Computed values for films with (0001) faces: work function and density of states near the Fermi level

Here is what I got for 11 films with (0001) faces. The table lists their work function and density of states near the Fermi level, all calculated with r2SCAN+rVV10 in VASP. I took the crystal structures from an earlier relaxation with r2SCAN and did not relax them again.

| crystal | crystal structure | film | work function (eV) | DOS within 0.2 eV of the Fermi level (states/eV per atom) |
|---|---|---|---|---|
| Ni3S2(0001) | R32 | 4.7 Å | 5.4 | 1.160 |
| AgAu2(0001) | CdI2 type | 21.1 Å | 5.1 | 0.273 |
| Ti3N2(0001) | R-3c | 9.5 Å | 4.6 | 0.733 |
| Zr3N2(0001) | R-3c | 10.4 Å | 4.6 | 0.656 |
| Cu2Sn3(0001) | P6_3/mmc | 12.6 Å | 4.4 | 0.473 |
| Ti3Pb(0001) | P6_3/mmc | 9.5 Å | 4.3 | 1.429 |
| WMo2(0001) | CdI2 type | 13.6 Å | 4.2 | 0.786 |
| NbSi2(0001) | P6_222 | 13.1 Å | 4.1 | 0.608 |
| LuAl3(0001) | P6_3/mmc | 9.2 Å | 4.1 | 0.614 |
| Sc3Al(0001) | P6_3/mmc | 9.9 Å | 3.8 | 1.443 |
| BaPb3(0001) | R-3m | 22.6 Å | 3.1 | 0.455 |

For these entries the work function and the density of states near the Fermi level look unrelated, at least without a clear trend one way or the other. The work function ranges from 3.1 eV for BaPb3(0001) up to 5.4 eV for Ni3S2(0001).